**Values of defect formation energy, maximum shift of a host atom and outward shift of the neighbours across point defects in crystals that contain nitrogen**

The table below holds the defect formation energy, maximum shift of a host atom and outward shift of the neighbours of 12 point defects in crystals that contain nitrogen, obtained from r2SCAN calculations performed in VASP.

| crystal | crystal structure | defect | defect formation energy (eV) | max. shift of a host atom (Å) | mean outward shift of neighbours (Å) |
|---|---|---|---|---|---|
| Si5GeN8 | Cc | N vacancy (site 4 of 8), cell of 27 atoms | 5.79 | 0.21 | -0.070 |
| AlIn2As2N | Imm2 | Al vacancy, cell of 29 atoms | 2.87 | 0.77 | 0.765 |
| Zr3TiN4 | Pm-3m | Ti-on-Zr antisite, cell of 32 atoms | 0.26 | 0.07 | -0.043 |
| Zr2HfTiN4 | Pmm2 | Zr-on-Ti antisite, cell of 32 atoms | -0.43 | 0.04 | 0.040 |
| Ti4NbN5 | C2/m | N vacancy (next to 1 Nb and 5 Ti), cell of 29 atoms | 2.84 | 0.08 | 0.063 |
| TaNb3N4 | P-6m2 | Ta-on-Nb antisite (site 2 of 2), cell of 32 atoms | 0.18 | 0.01 | -0.014 |
| Sc4InN5 | R-3m | N vacancy (site 3 of 3), cell of 29 atoms | 2.55 | 0.12 | 0.048 |
| Ti2NbMoN4 | P-3m1 | Mo-on-Nb antisite, cell of 32 atoms | 0.91 | 0.02 | -0.014 |
| Al2GaB3N6 | P31m | B vacancy, cell of 35 atoms | 6.51 | 0.39 | 0.093 |
| BN | zinc blende | B vacancy, cell of 53 atoms | 7.91 | 0.13 | 0.135 |
| Al3Ga3PN5 | P3m1 | N vacancy (site 5 of 5), cell of 35 atoms | 3.90 | 0.10 | -0.069 |
| ZrHf4N5 | I4/m | N vacancy (next to 4 Hf and 2 Zr), cell of 29 atoms | 3.55 | 0.04 | -0.004 |

A larger maximum shift of a host atom mostly goes with a higher defect formation energy. The Al vacancy in AlIn2As2N departs from this trend: its maximum shift of a host atom of 0.77 Å exceeds the 0.13 Å of the B vacancy in BN, yet its defect formation energy of 2.87 eV is lower than the 7.91 eV of the B vacancy in BN. Crystals that contain titanium, 4 in number, average 0.90 eV in defect formation energy, while the rest average 4.16 eV.

All defects are neutral, and their energies refer to atoms exchanged with the pure elements.